The 18 crystals of space group P3m1 in the table below were treated with LDA in Quantum ESPRESSO, and their calculated volume per atom and band gap are listed.

| crystal | volume per atom (Å³) | band gap (eV) |
|---|---|---|
| HfMoC | 13.5 | 0.0 |
| PtTeSe | 21.4 | 0.0 |
| Y2Sc3AlN6 | 11.4 | 0.0 |
| ZnHgSe2 | 24.6 | 0.0 |
| ZnHgTeS | 25.7 | 0.0 |
| HfNb2CN2 | 10.8 | 0.0 |
| InBSbN | 16.6 | 0.0 |
| ZrTeSe | 25.6 | 0.0 |
| MnFePt | 11.7 | 0.0 |
| Al3Sb2N | 21.5 | 0.0 |
| Cd2SeS | 25.6 | 0.6 |
| Zn2HgS3 | 20.4 | 0.6 |
| Cd4SeS3 | 24.8 | 0.6 |
| AlInAsP | 23.4 | 0.8 |
| Al2GaInP4 | 21.0 | 1.1 |
| MgZn2O3 | 11.4 | 1.3 |
| Zn2BeTeSe2 | 21.5 | 1.3 |
| La5YO9 | 15.2 | 3.7 |

- We find no evident correlation between the band gap and the volume per atom across these crystals.
- The 6 crystals that contain selenium have a mean volume per atom of 23.9 Å³, compared with 16.9 Å³ for the remainder.
- Values of the volume per atom range from 10.8 Å³ for HfNb2CN2 to 25.7 Å³ for ZnHgTeS.

Calculations with LDA usually give band gaps smaller than the measured ones, and the values here should be read with this in mind. LDA usually gives volumes slightly smaller than measured, and so densities slightly too high.